**Formation energy and volume per atom of crystals that contain silicon**

The table lists the formation energy and volume per atom of 10 crystals that contain silicon, calculated with PBE in VASP. Unlike the other columns, the mean atomic mass follows directly from the formula. Compared with measurement, PBE usually overestimates volumes slightly. The densities are then slightly too low.

```
crystal	formation energy (eV/atom)	volume per atom (Å³)	mean atomic mass (u)
Si6PbC7 (I-4m2)	0.06	11.46	32.84
SiGe3Sn4O16 (Pmm2)	-1.68	10.99	40.70
ZrFe6Si6 (P6/mmm)	-0.50	12.34	45.75
NiPdSi4 (R-3m)	-0.25	14.94	46.24
ZrPdSi2 (Pmn2_1)	-0.64	15.90	63.45
PdSi (P4/nmm)	-0.49	14.50	67.25
RuMoSi (half-Heusler)	-0.24	16.31	75.03
Tb2CrSi3 (P6_3/mmc)	-0.52	19.30	75.69
Tm3Mn9Si2Sn3 (P-62m)	-0.13	16.60	83.15
MgHgPtSi (P6_3mc)	-0.34	18.29	112.02
```

Tb2CrSi3 has the largest volume per atom in the table, 19.30 Å³, and SiGe3Sn4O16 the smallest, 10.99 Å³. Crystals with a larger volume per atom mostly have a higher mean atomic mass as well. Si6PbC7 and SiGe3Sn4O16 go against this tendency: Si6PbC7 has the larger volume per atom (11.46 Å³ against 10.99 Å³), yet its mean atomic mass is lower (32.84 u against 40.70 u).